# Minimum direct gaps for a set of crystals of space group I-42d

For 9 crystals of space group I-42d I calculated the minimum direct gaps with PBE+D3(BJ), running the calculations in VASP 6.6.1. The table lists the results. The structures used here had already been relaxed with PBE. Note on the mean atomic mass: it is derived from the formula, not from the calculations.

| crystal | minimum direct gap (eV) | mean atomic mass (u) |
|---|---|---|
| AuBS2 | 1.541 | 68 |
| AlCuTe2 | 1.025 | 86 |
| RbPH2O4 | 5.417 | 23 |
| LiBS2 | 2.518 | 20 |
| GaCuTe2 | 0.190 | 97 |
| LiAgF2 | 1.355 | 38 |
| AgBS2 | 2.248 | 46 |
| GaCuS2 | 0.583 | 49 |
| ZnGeP2 | 1.169 | 50 |

As a rule, the mean atomic mass is lower where the minimum direct gap is larger, though not in every case. AuBS2 has a larger minimum direct gap than GaCuS2 (1.541 eV against 0.583 eV), yet its mean atomic mass is higher (68 u against 49 u). For the 3 crystals that contain copper, the minimum direct gap averages 0.599 eV, against 2.375 eV for the remaining ones.